Using FLEUR at the PW91 level, we have calculated the effective hole mass and minimum direct gap of 6 crystals that contain caesium. The results are collected in the table below. Structural relaxation was carried out beforehand at the PBE level. The mean atomic mass requires no calculation, as it is fixed by the chemical formula.

| crystal | structure | mean atomic mass (u) | hole mass (mₑ) | minimum direct gap (eV) |
|---|---|---|---|---|
| CsPbF3 | cubic perovskite | 79.42 | 0.38 | 2.97 |
| Cs2SnPbCl6 | P4/mmm | 80.44 | 0.16 | 1.46 |
| Cs2LaTlCl6 | Fm-3m | 82.18 | 0.63 | 3.88 |
| CsPbCl3 | cubic perovskite | 89.29 | 0.22 | 2.20 |
| CsPbBr3 | cubic perovskite | 115.96 | 0.18 | 1.78 |
| CsPbI3 | cubic perovskite | 144.16 | 0.16 | 1.49 |

Along the series CsPbF3 0.38 mₑ, CsPbCl3 0.22 mₑ, CsPbBr3 0.18 mₑ, CsPbI3 0.16 mₑ, in which a single element is replaced by the one below it in its group, the effective hole mass decreases at every step. On the whole, the data show a positive tendency, with a larger effective hole mass mostly found alongside a larger minimum direct gap.